### Table of volume per atom and transverse speed of sound: crystals of space group P3m1

Here are the volume per atom and transverse speed of sound of 17 crystals of space group P3m1. None of these values is taken from experiment: each comes from my own PBEsol calculation in VASP 6.6.1.

| crystal | volume per atom (Å³) | transverse speed of sound (km/s) |
|---|---|---|
| B2PN | 8.7 | 7.7 |
| Mg3ZnSiGeO8 | 10.7 | 3.4 |
| TaSi3C4 | 11.3 | 4.5 |
| WPN | 12.2 | 3.8 |
| AlBAsN | 12.4 | 4.9 |
| AlCuAg | 14.5 | 2.3 |
| ZnCdNiSn | 18.6 | 1.6 |
| AgPdSnSb | 21.4 | 1.7 |
| Zn4Se3S | 21.6 | 2.4 |
| AlGaTlP3 | 22.4 | 2.8 |
| MgZnCd2S4 | 22.8 | 2.2 |
| MgSiAs2 | 23.9 | 1.8 |
| CdSnPbSe3 | 25.7 | 1.8 |
| Mg2Cd2TeSe3 | 28.8 | 1.7 |
| AlGa2InSb4 | 30.3 | 2.2 |
| Ga2InSb3 | 30.6 | 2.1 |
| CdHg2Te2Se | 32.6 | 1.4 |

- The transverse speed of sound ranges from 1.4 km/s for CdHg2Te2Se up to 7.7 km/s for B2PN.
- The transverse speed of sound and the volume per atom tend to move in opposite directions: where the transverse speed of sound is higher, the volume per atom is mostly smaller.
- Not every pair follows this. For AlGa2InSb4 the transverse speed of sound is 2.2 km/s and for ZnCdNiSn it is 1.6 km/s, so AlGa2InSb4 has the higher transverse speed of sound, yet the volume per atom of AlGa2InSb4, 30.3 Å³, is larger than that of ZnCdNiSn, 18.6 Å³.
- Comparing Ga2InSb3 with AgPdSnSb gives another exception: although Ga2InSb3 has the higher transverse speed of sound, 2.1 km/s against 1.7 km/s, its volume per atom (30.6 Å³) is larger than that of AgPdSnSb (21.4 Å³).
- The 3 crystals that contain nitrogen have a mean transverse speed of sound of 5.5 km/s. For the others the mean is 2.3 km/s.